**Computed electron affinity and band gap for films with (100) faces**

We calculated the electron affinity and band gap of 11 films with (100) faces with PBE+D3, using VASP, and collected the results in this table. Before these calculations, all structures had been relaxed with PBEsol.

| crystal | crystal structure | film | electron affinity (eV) | band gap (eV) |
|---|---|---|---|---|
| MgGeN2(100) | Pna2_1 | 5.5 Å | 3.35 | 1.55 |
| RbTlO(100) | P4/nmm | 12.7 Å | 2.89 | 0.57 |
| Al3As2P(100) | I-4m2 | 9.9 Å | 4.62 | 0.78 |
| Al2O3(100) | C2/m | 11.5 Å | 2.56 | 4.36 |
| K2Na3Cl5(100) | I4/mmm | 6.3 Å | 1.79 | 4.04 |
| AlGaInSb3(100) | Imm2 | 11.1 Å | 4.06 | 0.49 |
| BaTe3(100) | P-42_1m | 15.8 Å | 4.02 | 0.92 |
| GeO2(100) | rutile | 4.4 Å | 5.92 | 2.66 |
| CdSO4(100) | Pmn2_1 | 9.8 Å | 4.63 | 3.00 |
| Ga2O3(100) | C2/m | 6.0 Å | 4.78 | 2.26 |
| Al4GaAs5(100) | I-4 | 18.0 Å | 4.29 | 0.66 |

The largest electron affinity in the table belongs to GeO2(100), at 5.92 eV, and the smallest electron affinity belongs to K2Na3Cl5(100), at 1.79 eV. Knowing the electron affinity of a crystal here doesn't tell you much about its band gap. Al3As2P(100) and CdSO4(100) have nearly the same electron affinity (4.62 eV and 4.63 eV), but clearly different values of band gap: 0.78 eV and 3.00 eV.